Computed work function, energy above the bulk and maximum atomic spin moment of sheets that contain iron

For 7 sheets that contain iron, I calculated the work function, energy above the bulk and maximum atomic spin moment with rVV10, using VASP. The values are collected below.

```
crystal            form  work function (eV)  energy above the bulk (J/m²)  max. spin moment of an atom (μB)
CdFeBr4    single layer               5.621                         0.268                             3.473
MnFeCl4        2 layers               5.865                         0.279                             4.432
FeI2           2 layers               5.215                         0.308                             3.382
FeClO      single layer               6.598                         0.309                             3.414
FeBr2          4 layers               5.482                         0.309                             3.468
TiFeI6         2 layers               5.300                         0.341                             3.392
MnFeP2Te6      2 layers               4.678                         0.463                             3.007
```

Crystals with a larger maximum atomic spin moment tend to have a lower energy above the bulk, although the trend is not strict. This does not hold for FeClO and FeI2. Although the maximum atomic spin moment of FeClO is larger (3.414 μB compared with 3.382 μB), its energy above the bulk is higher (0.309 J/m² compared with 0.308 J/m²). At the upper end of the energy above the bulk values is MnFeP2Te6 with 0.463 J/m². At the lower end is CdFeBr4 with 0.268 J/m².